Effective electron mass and minimum optical phonon frequency of crystals that contain oxygen: calculated values

This table collects effective electron mass and minimum optical phonon frequency for 8 crystals that contain oxygen, all obtained from r2SCAN+D3(BJ) calculations in the unnamed plane-wave code.

| crystal | structure | electron mass (mₑ) | min. optical phonon at Γ (cm⁻¹) |
|---|---|---|---|
| Sc2ZnSiO6 | I4/m | 1.35 | −301.55 |
| MgSb2O6 | C2/m | 0.32 | −54.27 |
| HC5SIO | P2_1/c | 2.70 | 12.24 |
| La2MgSiO6 | R-3 | 0.83 | 42.10 |
| BaBiAsO6 | P312 | 0.51 | 93.64 |
| YTlO3 | R32 | 0.29 | 104.87 |
| HfGeO4 | Cmmm | 0.37 | 133.42 |
| MgTiO3 | R3c | 1.89 | 253.92 |

The minimum optical phonon frequency is highest for MgTiO3, at 253.92 cm⁻¹, and lowest for Sc2ZnSiO6, at −301.55 cm⁻¹. For these crystals, the minimum optical phonon frequency is not a useful indicator of the effective electron mass. Negative entries in the phonon frequency table represent imaginary frequencies. Where these occur, the structure is dynamically unstable as given. These calculations do not show whether all of these crystals can be made. Some exist only on paper.